The following table holds volume per atom and net spin moment per atom of 12 crystals of space group C2/m, as computed with PBE+U in VASP.

| crystal | volume per atom (Å³) | net moment per atom (μB) |
|---|---|---|
| K2Mn9O19 | 11.9 | 0.900 |
| MnCu2AgF7 | 14.2 | 0.569 |
| V2CrTl3O6 | 15.6 | 0.567 |
| KMn2Se2O10 | 15.4 | 0.467 |
| Na3LiCr2O6 | 10.4 | 0.333 |
| V2CrCuO8 | 12.4 | 0.083 |
| Na2Ti3VO9 | 12.6 | 0.067 |
| GdMg4Zn8 | 18.2 | 0.000 |
| CsRb2FeO3 | 22.4 | 0.000 |
| K2Nb4V2O13 | 14.6 | 0.000 |
| Na3Cr2CoO6 | 10.4 | 0.000 |
| VFe2Ag3O6 | 12.9 | 0.000 |

In this table the net spin moment per atom and the volume per atom show no clear relation.